Effective hole mass and band gap across crystals that contain germanium

The table below lists the effective hole mass and band gap of 12 crystals that contain germanium, all calculated with r2SCAN in the unnamed plane-wave code. Structures: relaxed earlier with rVV10, then used as they were.

```
crystal      structure  hole mass (mₑ)  band gap (eV)
GeBi2Te2Se2        R3m            0.16           0.31
ScInGeS4           R3m            0.77           0.41
GeBi2Sb2Te7      P-3m1            0.07           0.48
In2Ge2O5         P-3m1            1.21           0.51
Ge4SnTe4S          R3m            0.23           0.76
Ge3SnTeSe3          Pm            0.40           0.86
GeSn3O4           P4mm            1.33           0.89
Ge4PbTe4S          R3m            0.28           0.89
Ge7SnSe7S           Pm            0.44           0.92
Ga2Ge2O5         P-3m1            1.07           0.93
HfGe3Sn2O9        P4mm            1.47           1.81
GeSnF4            P2_1            2.65           4.14
```

The largest effective hole mass belongs to GeSnF4 (2.65 mₑ), the smallest to GeBi2Sb2Te7 (0.07 mₑ). Crystals with a larger effective hole mass mostly have a larger band gap as well, though not in every case. Compare In2Ge2O5 and Ge4PbTe4S: In2Ge2O5 has an effective hole mass of 1.21 mₑ and Ge4PbTe4S one of 0.28 mₑ, so In2Ge2O5 has the larger effective hole mass. Its band gap is smaller, though: 0.51 eV for In2Ge2O5, 0.89 eV for Ge4PbTe4S. ScInGeS4 and Ge4SnTe4S are another exception: ScInGeS4 has the larger effective hole mass (0.77 mₑ against 0.23 mₑ), yet its band gap is smaller (0.41 eV against 0.76 eV). Mean effective hole mass: 0.23 mₑ for the 5 crystals that contain tellurium, 1.28 mₑ for all others.